Gallium-doped crystals: distance to the site's neighbours and maximum gap near the Fermi level

The table below lists the distance to the site's neighbours and maximum gap near the Fermi level of 13 gallium-doped crystals, all calculated with r2SCAN in VASP 6.6.1.

```json
[
  {"crystal": "Al2O3", "crystal structure": "R3m", "defect": "Ga-doped, cell of 35 atoms", "mean distance to neighbours (Å)": 1.8822, "max. gap near the Fermi level (eV)": 4.756},
  {"crystal": "GeO2", "crystal structure": "P4_2/mnm", "defect": "Ga-doped, cell of 24 atoms", "mean distance to neighbours (Å)": 1.9507, "max. gap near the Fermi level (eV)": 2.570},
  {"crystal": "Mg2TiGeO6", "crystal structure": "R3", "defect": "Ga-doped, cell of 40 atoms", "mean distance to neighbours (Å)": 1.9982, "max. gap near the Fermi level (eV)": 3.703},
  {"crystal": "Zr3Ge3N8", "crystal structure": "C2", "defect": "Ga-doped, cell of 28 atoms", "mean distance to neighbours (Å)": 2.0185, "max. gap near the Fermi level (eV)": 1.920},
  {"crystal": "ZnIn4CdO8", "crystal structure": "F-43m", "defect": "Ga-doped, cell of 28 atoms", "mean distance to neighbours (Å)": 2.0406, "max. gap near the Fermi level (eV)": 1.702},
  {"crystal": "ScAlInN3", "crystal structure": "P3m1", "defect": "Ga-doped, cell of 24 atoms", "mean distance to neighbours (Å)": 2.1641, "max. gap near the Fermi level (eV)": 2.058},
  {"crystal": "Sc2AlN3", "crystal structure": "Cmcm", "defect": "Ga-doped, cell of 24 atoms", "mean distance to neighbours (Å)": 2.2116, "max. gap near the Fermi level (eV)": 0.931},
  {"crystal": "Sc2AlInN4", "crystal structure": "Pmm2", "defect": "Ga-doped, cell of 32 atoms", "mean distance to neighbours (Å)": 2.2358, "max. gap near the Fermi level (eV)": 1.703},
  {"crystal": "Cd3HgSeS3", "crystal structure": "R3m", "defect": "Ga-doped, cell of 32 atoms", "mean distance to neighbours (Å)": 2.3767, "max. gap near the Fermi level (eV)": 0.615},
  {"crystal": "SiGe3", "crystal structure": "P-6m2", "defect": "Ga-doped, cell of 32 atoms", "mean distance to neighbours (Å)": 2.4198, "max. gap near the Fermi level (eV)": 0.304},
  {"crystal": "MgSiAs2", "crystal structure": "I-42d", "defect": "Ga-doped, cell of 32 atoms", "mean distance to neighbours (Å)": 2.4422, "max. gap near the Fermi level (eV)": 1.524},
  {"crystal": "AlCdAsSe", "crystal structure": "R3m", "defect": "Ga-doped, cell of 28 atoms", "mean distance to neighbours (Å)": 2.4813, "max. gap near the Fermi level (eV)": 1.482},
  {"crystal": "In2S3", "crystal structure": "R-3c", "defect": "Ga-doped, cell of 30 atoms", "mean distance to neighbours (Å)": 2.5127, "max. gap near the Fermi level (eV)": 0.953}
]
```

Here the two properties run against each other: where the distance to the site's neighbours is larger, the maximum gap near the Fermi level is usually smaller. Compare Ga-doped MgSiAs2 and Ga-doped Sc2AlN3. Ga-doped MgSiAs2 has the larger distance to the site's neighbours, 2.4422 Å against 2.2116 Å. But its maximum gap near the Fermi level, 1.524 eV, is larger than the 0.931 eV of Ga-doped Sc2AlN3. A further exception is found with Ga-doped AlCdAsSe and Ga-doped Cd3HgSeS3. Of the two, Ga-doped AlCdAsSe has the larger distance to the site's neighbours, 2.4813 Å compared with 2.3767 Å for Ga-doped Cd3HgSeS3, but its maximum gap near the Fermi level is larger, at 1.482 eV against 0.615 eV. Compare Ga-doped Mg2TiGeO6 and Ga-doped Zr3Ge3N8. Their distance to the site's neighbours is nearly the same (1.9982 Å and 2.0185 Å), but their maximum gap near the Fermi level differs clearly: 3.703 eV against 1.920 eV. Reading down the distance to the site's neighbours column, Ga-doped In2S3 has the largest value at 2.5127 Å, and Ga-doped Al2O3 has the smallest at 1.8822 Å.